## Point defects in crystals that contain mercury compared by substitution energy, gap between filled and empty levels and distance to the site's neighbours

For 6 point defects in crystals that contain mercury, the table gives the substitution energy, gap between filled and empty levels and distance to the site's neighbours as calculated with PBE+D3(BJ) in VASP 6.6.1.

\begin{tabular}{lrrrrr}
\hline
crystal & crystal structure & defect & substitution energy (eV) & gap between filled and empty levels (eV) & mean distance to neighbours (Å) \\
\hline
Hg3TeS2 & C2 & Br-doped, cell of 24 atoms & 0.2 & 0.0 & 2.83 \\
CdHgI4 & P-4m2 & Te-doped, cell of 24 atoms & 1.9 & 0.2 & 2.78 \\
CdHgI2Br2 & P-4m2 & Te-doped, cell of 24 atoms & 1.9 & 0.2 & 2.77 \\
CdHgBr4 & P-4m2 & Te-doped, +0.75\% biaxial strain in the (001) plane, cell of 24 atoms & 1.7 & 0.3 & 2.71 \\
HgO & P3\_221 & Cl-doped, −0.75\% biaxial strain in the (0001) plane, cell of 24 atoms & 0.7 & 0.0 & 2.53 \\
HgS & P3\_221 & N-doped, cell of 24 atoms & 3.7 & 0.5 & 2.11 \\
\hline
\end{tabular}

Crystals with a larger gap between filled and empty levels mostly have a higher substitution energy as well. Te-doped CdHgBr4 and Te-doped CdHgI4 break the tendency. The gap between filled and empty levels is larger for Te-doped CdHgBr4 (0.3 eV, against 0.2 eV), while the substitution energy is lower for Te-doped CdHgBr4 (1.7 eV, against 1.9 eV). The defects are neutral, and their energies refer to atoms exchanged with the pure elements.